What follows are the calculated distance to the site's neighbours, change in volume per atom and gap between filled and empty levels of 9 point defects in crystals that contain phosphorus. The method was HSE06, and the program was the unnamed code.

\begin{tabular}{lrrrrr}
\hline
crystal & crystal structure & defect & mean distance to neighbours (Å) & change in volume (\%) & gap between filled and empty levels (eV) \\
\hline
Mg2PN3 & Cmc2\_1 & 25\% As & 1.776 & 2.704 & 4.783 \\
Na3InP2O8 & C2/m & Se-doped, cell of 42 atoms & 2.179 & 4.814 & 4.505 \\
AuPO4 & C2/c & 12.5\% Se & 2.185 & 14.600 & 2.453 \\
GaP & zinc blende & 6.25\% Se & 2.595 & 1.645 & 0.639 \\
ZnSnP2 & I-42d & 10\% In & 2.546 & 1.716 & 0.000 \\
BP & wurtzite & Cl-doped, cell of 72 atoms & 2.239 & 0.977 & 0.000 \\
Ga3InP4 & Amm2 & Zn-doped, cell of 32 atoms & 2.356 & -1.668 & 0.000 \\
ZnAlPS & R3m & Ga-doped, cell of 64 atoms & 2.389 & 0.247 & 0.000 \\
Ga2In5As5P2 & R3m & S-doped, cell of 42 atoms & 2.607 & 0.694 & 0.000 \\
\hline
\end{tabular}

Look down the table, and a pattern appears. A larger distance to the site's neighbours generally goes with a smaller gap between filled and empty levels. Compare GaP with 6.25% Se with Cl-doped BP. The distance to the site's neighbours is 2.595 Å for GaP with 6.25% Se and 2.239 Å for Cl-doped BP. The gap between filled and empty levels is 0.639 eV for GaP with 6.25% Se and 0.000 eV for Cl-doped BP. So GaP with 6.25% Se has the larger distance to the site's neighbours but the larger gap between filled and empty levels. The distance to the site's neighbours of Se-doped Na3InP2O8 is 2.179 Å, and that of AuPO4 with 12.5% Se is 2.185 Å. These are nearly the same. The gap between filled and empty levels, 4.505 eV against 2.453 eV, is clearly not. The 3 crystals that contain gallium have a mean distance to the site's neighbours of 2.519 Å. The others average 2.219 Å. The distance to the site's neighbours spans a range from 1.776 Å for Mg2PN3 with 25% As to 2.607 Å for S-doped Ga2In5As5P2.